The table below lists the substitution energy and change in volume per atom of 13 point defects in crystals that contain yttrium, calculated with PET-OMat-S+D3(BJ) in UPET.

<table>
<tr><th>crystal</th><th>crystal structure</th><th>defect</th><th>substitution energy (eV)</th><th>change in volume (%)</th></tr>
<tr><td>Y2O3</td><td>C2/m</td><td>Ta-doped, cell of 45 atoms</td><td>4.7</td><td>-1.043</td></tr>
<tr><td>Y4As2S3</td><td>P-6m2</td><td>Cd-doped, cell of 27 atoms</td><td>4.1</td><td>-0.624</td></tr>
<tr><td>Y2Sc3GaN6</td><td>P3m1</td><td>Sr-doped, cell of 48 atoms</td><td>3.6</td><td>0.864</td></tr>
<tr><td>YScAl2N4</td><td>P2/m</td><td>Zn-doped, cell of 32 atoms</td><td>3.2</td><td>1.080</td></tr>
<tr><td>YScInN3</td><td>P3m1</td><td>Hg-doped, cell of 24 atoms</td><td>3.0</td><td>1.055</td></tr>
<tr><td>Cs2YAgCl6</td><td>Fm-3m</td><td>S-doped, cell of 30 atoms</td><td>2.9</td><td>-0.155</td></tr>
<tr><td>LuYO3</td><td>P3m1</td><td>Ti-doped, cell of 30 atoms</td><td>2.5</td><td>-1.397</td></tr>
<tr><td>Y2MgS4</td><td>spinel</td><td>Ti-doped, cell of 28 atoms</td><td>2.4</td><td>-2.803</td></tr>
<tr><td>YIO</td><td>P4/nmm</td><td>S-doped, cell of 24 atoms</td><td>1.4</td><td>-1.832</td></tr>
<tr><td>YPtSb</td><td>half-Heusler</td><td>Pb-doped, cell of 24 atoms</td><td>1.1</td><td>0.546</td></tr>
<tr><td>YSc2InN4</td><td>Pmmm</td><td>Ge-doped, cell of 32 atoms</td><td>0.6</td><td>-1.722</td></tr>
<tr><td>YAl2N3</td><td>P-3m1</td><td>Zr-doped, cell of 24 atoms</td><td>-1.1</td><td>3.659</td></tr>
<tr><td>Y2Ge2O7</td><td>Fd-3m</td><td>Al-doped, cell of 44 atoms</td><td>-2.1</td><td>-0.171</td></tr>
</table>

The change in volume per atom does not follow the substitution energy in any clear way here. Among these crystals, Zr-doped YAl2N3 has the largest change in volume per atom, at 3.659 %, and Ti-doped Y2MgS4 the smallest, at -2.803 %.